Calculated band gap and layer spacing for sheets that contain tellurium

The numbers below are calculated, not measured: band gap and layer spacing for 11 sheets that contain tellurium, obtained with PBE+D3(BJ) in Quantum ESPRESSO.

```
crystal	form	band gap (eV)	layer spacing (Å)
In2Te3	3 layers	0.00	9.410
Sb2Te2Se	turned 180°, Te over Sb	0.38	9.984
CuTe	3 layers	0.00	6.848
Sb2Te3	turned 180°, Te over Sb	0.43	10.177
SiTe2	5 layers	0.00	6.505
HgPbTe2	2 layers	0.37	8.303
B2TeS2	parallel, S over S	0.00	10.002
Bi2TeSe2	3 layers	0.64	9.668
Ge2P2Te	2 layers	0.00	10.110
InTe	parallel, Te over a hollow	0.96	8.694
InCuTe2	3 layers	0.25	5.954
```

In this table I can't see any clear relation between band gap and layer spacing.